## Calculated formation energy, density and mean nearest-neighbour distance for crystals that contain phosphorus

For each of 9 crystals that contain phosphorus, the formation energy, density and mean nearest-neighbour distance were calculated with PBE in CP2K and entered in the table below.

```
crystal           formation energy (eV/atom)  density (g/cm³)  mean nearest-neighbour distance (Å)
SiGe5P8 (Pm)                          0.2169            3.226                                2.336
VP2 (C2/m)                           −0.6495            4.541                                2.380
CaZrPd4P4 (C2/m)                     −0.7493            6.884                                2.454
Zn3P2 (Pn-3m)                        −0.0027            4.579                                2.477
LaRu2P2 (I4/mmm)                     −1.0137            7.450                                2.524
GaIn3SbP3 (Pmm2)                     −0.2239            4.769                                2.548
In7As3P4 (R3m)                       −0.2545            4.879                                2.610
SrLi4P2 (R-3m)                       −0.8556            2.339                                2.611
In2SbP (R3m)                         −0.1319            5.016                                2.668
```

No crystal in the table exceeds In2SbP in mean nearest-neighbour distance (2.668 Å), and none falls below SiGe5P8 (2.336 Å). No clear relation between the formation energy and the mean nearest-neighbour distance appears in this table. It is usual for PBE to give slightly larger volumes than measurement, and correspondingly slightly lower densities.